## Crystals of space group Pmmm: density of states near the Fermi level, mean nearest-neighbour distance and formation energy

Calculations with SIESTA at the RPBE level furnish the density of states near the Fermi level, mean nearest-neighbour distance and formation energy of the 12 crystals of space group Pmmm collected in the following table.

```
crystal	DOS within 0.2 eV of the Fermi level (states/eV per atom)	mean nearest-neighbour distance (Å)	formation energy (eV/atom)
AlInBi2	0.45	3.12	0.16
TiTaPtRu	1.03	2.76	-0.57
ZrHfSi2	0.45	2.73	-0.49
ZrTiSi2	0.54	2.72	-0.49
ZrNbSi2	0.58	2.69	-0.41
ZrTaSi2	0.52	2.68	-0.34
Cd3TeC	0.27	2.48	0.50
Cd3SeC	0.15	2.43	0.44
Cd3CS	0.07	2.40	0.44
ZrMoO4F2	0.25	1.94	-2.57
HfMoO4F2	0.26	1.94	-2.55
MoSnO4F2	0.23	1.94	-1.70
```

On the whole, crystals with a larger mean nearest-neighbour distance also have a higher density of states near the Fermi level, though the tendency is not without exceptions. Compare AlInBi2 with ZrNbSi2: the mean nearest-neighbour distance is larger for AlInBi2 (3.12 Å, against 2.69 Å), whereas the density of states near the Fermi level is lower (0.45 states/eV per atom, against 0.58 states/eV per atom).

The tendency is also broken by Cd3SeC and HfMoO4F2. Of the two, Cd3SeC has the larger mean nearest-neighbour distance, 2.43 Å as against 1.94 Å, while its density of states near the Fermi level (0.15 states/eV per atom) is nonetheless lower than that of HfMoO4F2 (0.26 states/eV per atom). Although the mean nearest-neighbour distance of TiTaPtRu, 2.76 Å, is close to that of ZrTiSi2, 2.72 Å, their densities of states near the Fermi level differ markedly, at 1.03 states/eV per atom and 0.54 states/eV per atom.

Not all of these crystals need be obtainable in practice, and calculations of this sort cannot settle the matter. Some exist only on paper.